Density of states near the Fermi level, lattice parameter a and Fermi velocity for crystals of the CsCl type

Calculations with AM05 in SIESTA gave the density of states near the Fermi level, lattice parameter a and Fermi velocity shown here. The table contains 10 crystals of the CsCl type.

```
crystal  DOS within 0.2 eV of the Fermi level (states/eV per atom)   a (Å)  mean Fermi velocity (×10⁵ m/s)
GaCo                                                         0.612  2.8451                            2.75
NiPt                                                         1.646  2.9383                            3.23
ScAl                                                         0.402  3.3551                            4.59
ScRu                                                         0.907  3.1693                            5.27
AlRu                                                         0.779  2.9741                            5.65
AlCu                                                         0.315  2.9563                            8.55
LiMg                                                         0.407  3.4217                            9.02
NaZn                                                         0.419  3.5267                           10.03
InSn                                                         0.506  3.7533                           13.52
MgIn                                                         0.405  3.5952                           15.01
```

The lattice parameter a and the Fermi velocity tend to rise together. Where the lattice parameter a is larger, the Fermi velocity is mostly higher too. Against the trend, the Fermi velocity of ScAl is lower than that of AlCu, at 4.59 ×10⁵ m/s against 8.55 ×10⁵ m/s. This holds although the lattice parameter a of ScAl is larger, at 3.3551 Å against 2.9563 Å. The lattice parameter a ranges from 2.8451 Å for GaCo to 3.7533 Å for InSn.